Table entries give the transverse speed of sound, shear modulus and volume per atom for 18 crystals of space group I4_1md. These values come from MACE-MPA-0 calculations carried out in MACE 0.3.16.

| crystal | transverse speed of sound (km/s) | shear modulus (GPa) | volume per atom (Å³) |
|---|---|---|---|
| W2Si3Ge | 4.146 | 179.29 | 13.92 |
| NbN | 4.477 | 161.73 | 11.00 |
| TiSiO4 | 5.818 | 140.81 | 9.31 |
| VSiO4 | 5.453 | 128.86 | 9.13 |
| TaS | 3.172 | 116.98 | 15.21 |
| NbP | 4.058 | 108.97 | 15.54 |
| NbAs | 3.470 | 96.12 | 17.46 |
| HfGeO4 | 3.452 | 92.66 | 11.22 |
| HfVO4 | 3.558 | 88.56 | 11.60 |
| NbS | 3.624 | 87.80 | 15.52 |
| ScTaO4 | 3.643 | 87.17 | 12.21 |
| IrRuO4 | 3.023 | 82.02 | 11.02 |
| TiRuO4 | 3.723 | 75.29 | 10.85 |
| IrWO4 | 2.661 | 74.01 | 11.65 |
| IrSnO4 | 2.917 | 73.94 | 11.94 |
| LaMgSi | 2.789 | 32.41 | 25.41 |
| VGeS4 | 2.666 | 26.25 | 18.86 |
| LaTiSi | 2.164 | 23.26 | 23.95 |

Crystals with a higher transverse speed of sound tend to have a higher shear modulus as well. TiRuO4 and TaS run against this tendency. TiRuO4 has the higher transverse speed of sound (3.723 km/s against 3.172 km/s), yet its shear modulus is lower (75.29 GPa against 116.98 GPa). The tendency is broken once more by ScTaO4 in comparison with NbAs. Of the two, ScTaO4 shows the higher transverse speed of sound, 3.643 km/s as opposed to 3.470 km/s. Its shear modulus of 87.17 GPa is lower than that of NbAs, which is 96.12 GPa. The shear modulus decreases at every step of the series NbN 161.73 GPa, NbP 108.97 GPa, NbAs 96.12 GPa. The shear modulus ranges from 23.26 GPa for LaTiSi to 179.29 GPa for W2Si3Ge.